Gap between filled and empty levels and maximum atomic spin moment of point defects in crystals that contain oxygen

We calculate the gap between filled and empty levels and maximum atomic spin moment of 7 point defects in crystals that contain oxygen with rVV10, using VASP, and collect the results in the table below. Before these calculations, the crystal structures are relaxed with PBEsol.

```
crystal    crystal structure                                      defect  gap between filled and empty levels (eV)  max. spin moment of an atom (μB)
Si3GeO8                 Cmmm                   P-doped, cell of 24 atoms                                      1.01                              0.42
SiO2                  P6_322                                    8.33% Sb                                      0.46                              0.23
Y2TaNbO8                  C2                   P-doped, cell of 24 atoms                                      0.37                              0.31
HfGeO4                Pmn2_1                   V-doped, cell of 24 atoms                                      0.17                              0.89
GaInO3                   R32                In vacancy, cell of 39 atoms                                      0.03                              0.39
Sc2SnPbO6                 R3  Sc vacancy (site 2 of 2), cell of 29 atoms                                      0.00                              0.19
MgZn3O4                I-42m                  Ni-doped, cell of 32 atoms                                      0.00                              1.54
```

We find no clear connection between the maximum atomic spin moment and the gap between filled and empty levels of these crystals.